# Calculated surface energy and mean nearest-neighbour distance for films with (0001) faces

The values in the following table are surface energy and mean nearest-neighbour distance for 9 films with (0001) faces, all computed with SevenNet-0 in SevenNet 0.13.0.

```
crystal       crystal structure    film  surface energy (J/m²)  mean nearest-neighbour distance (Å)
Cd(0001)                    hcp  13.2 Å                   0.30                               3.0371
Na(0001)                    hcp  15.5 Å                   0.10                               3.7139
TaGe2(0001)              P6_222  11.2 Å                   1.11                               2.6578
TaCo3(0001)                R-3m  10.3 Å                   1.92                               2.5039
SiO2(0001)               P3_221   7.3 Å                   2.21                               1.5929
Si3N4(0001)              P6_3/m   4.4 Å                   2.73                               1.6744
Al3Pd2(0001)              P-3m1   5.2 Å                   1.24                               2.5788
Zr(0001)                 P6/mmm  14.5 Å                   1.61                               2.9365
Ga2O3(0001)                R-3c   4.5 Å                   0.91                               1.8376
```

The surface energy is highest for Si3N4(0001), with 2.73 J/m², and lowest for Na(0001), with 0.10 J/m². Broadly, a larger mean nearest-neighbour distance comes with a lower surface energy in this table, although the pattern is not strict. Compare Zr(0001) and Ga2O3(0001): mean nearest-neighbour distance 2.9365 Å and 1.8376 Å, surface energy 1.61 J/m² and 0.91 J/m². Here the crystal with the larger mean nearest-neighbour distance has the higher surface energy, against the trend.